Calculated volume per atom and density for crystals that contain germanium

For 8 crystals that contain germanium, the table reports the volume per atom and density, computed at the PBEsol level in VASP. Mean atomic masses are derived from the formulas and do not depend on the calculations.

| crystal | structure | mean atomic mass (u) | volume per atom (Å³) | density (g/cm³) |
|---|---|---|---|---|
| Cd2GeSnP4 | I-4 | 68 | 23.6 | 4.749 |
| SiGe3 | P-6m2 | 61 | 22.0 | 4.648 |
| Ag4SiGeS6 | P1 | 60 | 20.9 | 4.786 |
| ZrHfSiGeS2 | Pmm2 | 72 | 16.7 | 7.205 |
| Si5GeC2 | Cm | 30 | 15.1 | 3.259 |
| Al3Co4SiGe4 | I-42m | 53 | 14.2 | 6.189 |
| GeSnC3 | R3m | 45 | 12.5 | 6.059 |
| NaLiGeTeO6 | R3 | 33 | 11.8 | 4.576 |

Values of the volume per atom lie between 11.8 Å³, for NaLiGeTeO6, and 23.6 Å³, for Cd2GeSnP4. As a tendency, the mean atomic mass is higher for crystals whose volume per atom is larger.

SiGe3 and ZrHfSiGeS2 run against the tendency: with a volume per atom of 22.0 Å³ against 16.7 Å³, SiGe3 has the larger volume per atom, whereas its mean atomic mass, 61 u against 72 u, is lower. A further exception concerns Si5GeC2 and GeSnC3. Si5GeC2 has the larger volume per atom (15.1 Å³ against 12.5 Å³), yet its mean atomic mass is lower (30 u against 45 u). These calculations do not indicate which of the crystals can actually be made. Some of the entries exist only on paper.